Crystals that contain arsenic compared by effective electron mass, band gap and volume per atom

Below are the effective electron mass, band gap and volume per atom of 7 crystals that contain arsenic. All values come from BEEF-vdW calculations run in VASP.

```
crystal       structure  electron mass (mₑ)  band gap (eV)  volume per atom (Å³)
MgBeGe2As4          I-4               0.203            0.5                23.185
Al2CuAsSe2        I-4m2               0.130            0.7                23.044
Al4Cu2AsPSe4       C222               0.163            0.9                22.531
Al5Sb2As3          Imm2               0.102            0.9                26.264
MgBeSi2As4          I-4               0.239            1.2                21.850
CaBiAsO6           P312               0.436            1.5                13.830
BaBiAsO6           P312               0.500            1.5                16.217
```

For the effective electron mass, the range runs from 0.102 mₑ for Al5Sb2As3 up to 0.500 mₑ for BaBiAsO6. Broadly speaking, the crystals whose volume per atom is larger are the ones whose effective electron mass is smaller. One exception is MgBeGe2As4 compared with Al2CuAsSe2: MgBeGe2As4 has the larger volume per atom of the two (23.185 Å³ against 23.044 Å³), yet its effective electron mass is larger (0.203 mₑ against 0.130 mₑ). The mean effective electron mass is 0.132 mₑ for the group of 3 crystals that contain aluminium, against 0.345 mₑ outside that group.